How oxygen vacancies in crystals that contain oxygen compare in maximum atomic spin moment and gap between filled and empty levels

Here are 13 oxygen vacancies in crystals that contain oxygen with their maximum atomic spin moment and gap between filled and empty levels. Every value comes from a PBEsol calculation run in Quantum ESPRESSO 7.5.

\begin{tabular}{lrrrr}
\hline
crystal & crystal structure & defect & max. spin moment of an atom (μB) & gap between filled and empty levels (eV) \\
\hline
NaNO2 & Imm2 & O vacancy, cell of 31 atoms & 0.53 & 0.48 \\
Mn3Zn2O8 & P6\_3mc & O vacancy (next to 3 Mn), cell of 25 atoms & 2.38 & 0.37 \\
TiVAl2O6 & R-3 & O vacancy, cell of 39 atoms & 1.77 & 0.00 \\
Li2MgMn3O8 & R-3m & O vacancy (next to 1 Li and 3 Mn), cell of 27 atoms & 2.43 & 0.00 \\
Sr2CoReO6 & I4/m & O vacancy (6-fold site), cell of 29 atoms & 2.25 & 0.00 \\
ZnNi3O4 & R-3m & O vacancy (next to 4 Ni and 2 Zn), cell of 31 atoms & 1.28 & 0.46 \\
CrGaO3 & R3c & O vacancy, cell of 39 atoms & 2.41 & 0.53 \\
CuCrO2 & C2/m & O vacancy, cell of 31 atoms & 2.26 & 0.78 \\
W3MoO12 & P4 & O vacancy (site 3 of 6), cell of 31 atoms & 0.00 & 0.00 \\
FeH2SO5 & C2/c & O vacancy (next to 2 H), cell of 35 atoms & 3.37 & 0.02 \\
Li2AlFeO4 & Pmn2\_1 & O vacancy (site 1 of 3), cell of 31 atoms & 3.45 & 0.00 \\
MnP2O6 & P-31m & O vacancy, cell of 26 atoms & 4.12 & 1.67 \\
MnO & R-3m & O vacancy, cell of 27 atoms & 3.95 & 0.43 \\
\hline
\end{tabular}

In this set, the maximum atomic spin moment does not follow the gap between filled and empty levels in any obvious way. Split the table in two. The 4 crystals that contain manganese average 3.22 μB in maximum atomic spin moment, the others 1.92 μB. The O vacancy in MnP2O6 has the largest maximum atomic spin moment in the table, at 4.12 μB, and the O vacancy in W3MoO12 the smallest, at 0.00 μB.